# Maximum zone-centre phonon frequency without LO shift and elastic constant C12 of crystals of space group P4/mmm that contain ruthenium

The rows hold 7 crystals of space group P4/mmm that contain ruthenium. Their maximum zone-centre phonon frequency without LO shift and elastic constant C12 are calculated values, obtained with MACE-MPA-0 in MACE.

| crystal | max. phonon at Γ, no LO shift (cm⁻¹) | C12 (GPa) |
|---|---|---|
| La2Al8Ru | 348.0 | 36.9 |
| Ba2HfRuO6 | 645.3 | 107.4 |
| RbRu2BiO6 | 700.2 | 110.4 |
| RuWN2 | 257.6 | 379.8 |
| NbAl2Ru3 | 346.0 | 133.8 |
| ZnNi3Ru2 | 225.2 | 137.3 |
| Co4NiRu5 | 211.5 | 301.1 |

At the top for elastic constant C12 stands RuWN2, with 379.8 GPa. At the bottom stands La2Al8Ru, with 36.9 GPa. Crystals with a higher maximum zone-centre phonon frequency without LO shift tend to have a lower elastic constant C12. RbRu2BiO6 and La2Al8Ru go against this. RbRu2BiO6 has the higher maximum zone-centre phonon frequency without LO shift (700.2 cm⁻¹ against 348.0 cm⁻¹) but the higher elastic constant C12 (110.4 GPa against 36.9 GPa).